We take 13 crystals of space group P-4m2 that contain tin and compare their bulk modulus and volume per atom, calculated with PET-MAD-S 1.6 using UPET 0.3.1. No calculation is needed for the mean atomic mass, since the formula fixes it.

\begin{tabular}{lrrr}
\hline
crystal & mean atomic mass (u) & bulk modulus (GPa) & volume per atom (Å³) \\
\hline
SnPb3 & 185 & 34.1 & 39.8 \\
Sr3CaHg2Sn2 & 118 & 39.4 & 31.0 \\
SrCa3Hg2Sn2 & 106 & 41.0 & 29.0 \\
GeSn2Pb & 129 & 43.2 & 33.6 \\
GeSn3 & 107 & 44.0 & 32.3 \\
SiSn2Pb & 118 & 44.4 & 32.6 \\
SiGeSn6 & 102 & 45.6 & 31.8 \\
SiGe2Sn & 73 & 62.0 & 24.9 \\
Zn2HgSn3P6 & 73 & 65.7 & 23.6 \\
NaCuSnN2 & 47 & 70.5 & 15.4 \\
Si3Sn & 51 & 72.3 & 23.5 \\
Nb5VSn2 & 94 & 138.1 & 18.1 \\
HfWSi4Sn2O16 & 40 & 214.9 & 10.6 \\
\hline
\end{tabular}

HfWSi4Sn2O16 has the highest bulk modulus in the table, 214.9 GPa, while SnPb3 has the lowest, 34.1 GPa. Bulk modulus and mean atomic mass roughly move against each other: where the bulk modulus is higher, the mean atomic mass is mostly lower. The trend fails for SiSn2Pb and SrCa3Hg2Sn2. SiSn2Pb leads in bulk modulus, 44.4 GPa to 41.0 GPa, and yet its mean atomic mass of 118 u is higher than the 106 u of SrCa3Hg2Sn2.